## Calculated band gaps for crystals of three elements

The table lists band gaps for 7 crystals of three elements, calculated with HSEsol in VASP 6.6.1. Before these calculations, each structure was relaxed with PBEsol. Mean atomic masses follow from the formulas, not from the calculations.

```
crystal  structure  mean atomic mass (u)  band gap (eV)
TiSiO4        Cmmm                  23.3            2.6
NbBO4     I4_1/amd                  28.0            4.2
HfTi7N8       P2/m                  39.1            0.0
Zn3CdO4       P3m1                  46.6            1.6
CuRhO2        R-3m                  49.6            2.3
YTaO4         P2/c                  55.6            5.5
SrCaTe2     P4/mmm                  95.7            2.2
```

No clear link between band gap and mean atomic mass appears in these data. The band gap ranges from 0.0 eV for HfTi7N8 to 5.5 eV for YTaO4.